# Band gap, effective electron mass and effective hole mass in a set of crystals of four elements

Calculations with PW91, run in SIESTA 5.4.2, provide the band gap, effective electron mass and effective hole mass of the 13 crystals of four elements listed below. The crystal structures used in these calculations had previously been relaxed with PBE.

```
crystal,structure,band gap (eV),electron mass (mₑ),hole mass (mₑ)
Al3GaInN5,R3m,1.3,0.2,0.7
Al5Ga2BN8,P3m1,3.0,0.3,0.7
AlGa5In2N8,P3m1,0.6,0.1,0.5
Sc2AlGaS6,R3,1.0,0.7,0.7
AlGaBP3,C222_1,1.3,0.3,0.3
BaZrAl2O6,R32,3.0,0.9,1.1
ZrAl2PbO6,R32,2.2,2.1,1.4
Zr4BiSb3O14,R-3m,2.1,0.5,2.1
Sr2TiSnO6,P4/m,2.2,0.4,1.1
CaHfAl2O6,Imm2,4.1,1.2,1.2
CaPtB2O6,R-3,2.2,2.8,2.3
ScAl3In2N6,Cm,1.8,0.2,1.1
TaNbH2O6,C2/c,3.6,2.3,1.9
```

As a rule, those crystals whose effective hole mass is larger also have an effective electron mass that is larger. An exception is Zr4BiSb3O14 compared with CaHfAl2O6. Its effective hole mass is larger: 2.1 mₑ versus 1.2 mₑ. Its effective electron mass is smaller: 0.5 mₑ versus 1.2 mₑ. Averaged over the 7 crystals that contain oxygen, the effective electron mass is 1.5 mₑ. For the remaining crystals the average is 0.3 mₑ. The effective electron mass ranges from 0.1 mₑ for AlGa5In2N8 to 2.8 mₑ for CaPtB2O6.